The table below lists the maximum atomic spin moment and maximum gap near the Fermi level of 6 point defects in crystals that contain nickel, as calculated with r2SCAN in VASP. The calculations use structures that had previously been relaxed with PBE.

```
crystal,crystal structure,defect,max. spin moment of an atom (μB),max. gap near the Fermi level (eV)
K2NiF4,I4/mmm,"F vacancy (2-fold site), cell of 27 atoms",1.7,0.703
Ga2NiS4,–,"Mn-doped, sheet, cell of 28 atoms",4.3,0.710
MnNiO3,R-3,25% Mg,3.1,0.834
Sr2NiTeO6,I4/m,"H interstitial, cell of 31 atoms",1.6,1.033
RbNiCl3,P6_3/mmc,"Cl vacancy, cell of 29 atoms",1.6,1.320
MgNiO2,R-3m,"Ni vacancy, cell of 27 atoms",1.5,2.065
```

The maximum gap near the Fermi level ranges from 0.703 eV for the F vacancy in K2NiF4 to 2.065 eV for the Ni vacancy in MgNiO2. As a rule, though not always, the crystals whose maximum atomic spin moment is larger are those whose maximum gap near the Fermi level is smaller. An exception is Mn-doped Ga2NiS4: its maximum atomic spin moment is larger than that of the F vacancy in K2NiF4 (4.3 μB against 1.7 μB), yet its maximum gap near the Fermi level is larger (0.710 eV against 0.703 eV).